### Table of elastic constant C11, volume per atom and shear modulus for crystals that contain magnesium

For 7 crystals that contain magnesium, the elastic constant C11, volume per atom and shear modulus were calculated with SevenNet-l3i5, using SevenNet 0.13.0, and are given in the following table. Unlike the other columns, the mean atomic mass is obtained from the formula and not from calculation.

| crystal | structure | C11 (GPa) | mean atomic mass (u) | volume per atom (Å³) | shear modulus (GPa) |
|---|---|---|---|---|---|
| MgHg3Se2S2 | R3m | 67.17 | 106.02 | 27.94 | 14.19 |
| NaNdMgHg | F-43m | 37.77 | 98.03 | 27.14 | 3.91 |
| MgHgO2 | P3m1 | 125.01 | 64.22 | 15.27 | 27.11 |
| Mg2ZnHgO4 | P4mm | 234.59 | 47.32 | 11.82 | 33.25 |
| MgHfZn3O6 | R3m | 223.24 | 44.99 | 12.27 | 48.23 |
| MgRuO3 | R-3 | 210.67 | 34.67 | 10.82 | 45.80 |
| Mg4ZnO5 | I4/m | 255.49 | 24.26 | 9.76 | 90.83 |

The elastic constant C11 ranges from 37.77 GPa for NaNdMgHg to 255.49 GPa for Mg4ZnO5. The shear modulus and the elastic constant C11 tend to rise together across the table.

The tendency does not hold for MgHfZn3O6 and Mg2ZnHgO4. With a shear modulus of 48.23 GPa, MgHfZn3O6 exceeds Mg2ZnHgO4 (33.25 GPa), but the elastic constant C11 of MgHfZn3O6, 223.24 GPa, is lower than that of Mg2ZnHgO4, 234.59 GPa. The 3 crystals that contain zinc have a mean elastic constant C11 of 237.77 GPa. For the remaining crystals the mean is 110.16 GPa.